# Poisson's ratio, net spin moment per atom, shear modulus and density in crystals of space group P4/mmm from calculations

Here, 6 crystals of space group P4/mmm are listed with their Poisson's ratio, net spin moment per atom, shear modulus and density. Each value was computed with PBEsol in Quantum ESPRESSO 7.5.

| crystal | Poisson's ratio | net moment per atom (μB) | shear modulus (GPa) | density (g/cm³) |
|---|---|---|---|---|
| FeNiPt2 | 0.30 | 1.2 | 110 | 15.90 |
| CdCoO2 | 0.39 | 0.8 | 38 | 7.46 |
| SrFeO2 | 0.22 | 0.7 | 79 | 5.69 |
| MnCo | 0.24 | 0.4 | 183 | 9.36 |
| HfVGe2 | 0.39 | 0.2 | 28 | 8.88 |
| Al2CoCu | 0.31 | 0.0 | 71 | 6.10 |

When the Poisson's ratio is higher, the shear modulus is usually lower. The trend does not hold for FeNiPt2 and SrFeO2. FeNiPt2 has a Poisson's ratio of 0.30, while SrFeO2 has 0.22. However, FeNiPt2 has a shear modulus of 110 GPa, which is higher than the 79 GPa of SrFeO2. The highest shear modulus in the table belongs to MnCo (183 GPa). The lowest shear modulus belongs to HfVGe2 (28 GPa).